Calculated values, PET-MAD-S 1.6 in UPET 0.3.1: volume per atom, maximum zone-centre phonon frequency without LO shift and density for 19 crystals that contain platinum, one row per crystal. The mean atomic mass is not a result of the calculations. It follows from the formula.

| crystal | structure | volume per atom (Å³) | max. phonon at Γ, no LO shift (cm⁻¹) | density (g/cm³) | mean atomic mass (u) |
|---|---|---|---|---|---|
| SrZrPt2Bi2 | R3m | 26.12 | 209.5 | 10.46 | 164 |
| PtBi2 | I4/mmm | 25.66 | 98.0 | 13.22 | 204 |
| LaYPt4Pb4 | P4mm | 24.58 | 166.2 | 12.41 | 184 |
| YInPt2Sb | P4/nmm | 22.59 | 200.9 | 10.52 | 143 |
| SrCaPt10 | P6/mmm | 18.39 | 253.3 | 15.64 | 173 |
| LaYPt4Si4 | P4mm | 17.70 | 367.9 | 10.51 | 112 |
| KPtF3 | cubic perovskite | 16.10 | 453.9 | 6.01 | 58 |
| CdPd2Pt | C2/m | 16.01 | 205.8 | 13.49 | 130 |
| TiTaZnPt | P4mm | 15.94 | 255.7 | 12.74 | 122 |
| Pd3Pt | Cu3Au type | 15.00 | 220.2 | 14.24 | 129 |
| PdPtSi2 | P2_1/m | 14.96 | 380.6 | 9.93 | 89 |
| NbCuPtRu | P4mm | 14.75 | 230.1 | 12.74 | 113 |
| AlPt | CsCl type | 14.52 | 215.7 | 12.70 | 111 |
| CuPtIrRu | P3m1 | 13.86 | 258.9 | 16.53 | 138 |
| CuPt | R-3m | 13.60 | 244.4 | 15.79 | 129 |
| AlCu2Pt | P-3m1 | 13.47 | 325.7 | 10.76 | 87 |
| Ag2PtF6 | P-3m1 | 12.84 | 568.3 | 7.54 | 58 |
| Na2PtF6 | P-3m1 | 12.37 | 593.8 | 5.30 | 39 |
| Co2PdPtO4 | P2/m | 10.24 | 719.5 | 9.80 | 60 |

The mean atomic mass and the maximum zone-centre phonon frequency without LO shift tend to move in opposite directions in this table, although a few rows break the pattern. Compare CuPtIrRu and AlPt. The mean atomic mass of CuPtIrRu is higher (138 u against 111 u), and still its maximum zone-centre phonon frequency without LO shift is higher (258.9 cm⁻¹ against 215.7 cm⁻¹). I get the lowest maximum zone-centre phonon frequency without LO shift for PtBi2 (98.0 cm⁻¹) and the highest maximum zone-centre phonon frequency without LO shift for Co2PdPtO4 (719.5 cm⁻¹).